Band gap and electron affinity across films with (11-20) faces, as calculated

The band gap and electron affinity shown for these 12 films with (11-20) faces are calculated values, obtained with PBEsol in VASP.

```
crystal	crystal structure	film	band gap (eV)	electron affinity (eV)
BeO(11-20)	wurtzite	4.0 Å	5.282	1.671
MgCdTe2(11-20)	P3m1	6.9 Å	2.178	3.459
Cd2AsCl(11-20)	R3m	4.4 Å	1.875	3.720
AlBPN(11-20)	P3m1	6.3 Å	1.813	3.488
ScZnInO4(11-20)	R3m	5.1 Å	1.729	3.674
HgSe(11-20)	wurtzite	4.3 Å	1.411	4.041
GaInSbN(11-20)	P3m1	3.9 Å	1.367	3.594
AlInP2(11-20)	P3m1	6.0 Å	1.095	4.505
Y2AlInN4(11-20)	P3m1	9.0 Å	1.084	2.696
AlGaInAs3(11-20)	P3m1	10.3 Å	0.755	4.296
Ga2Te3(11-20)	R-3m	8.1 Å	0.741	4.503
In2AsP(11-20)	R3m	6.3 Å	0.451	4.613
```

- At the top stands In2AsP(11-20), whose electron affinity of 4.613 eV is the largest in the table. At the other end lies BeO(11-20), at 1.671 eV.
- A larger electron affinity generally goes with a smaller band gap here, although individual crystals may not follow it.
- The rule does not hold for every pair. Cd2AsCl(11-20) has a larger electron affinity than Y2AlInN4(11-20) (3.720 eV against 2.696 eV), yet a larger band gap (1.875 eV against 1.084 eV).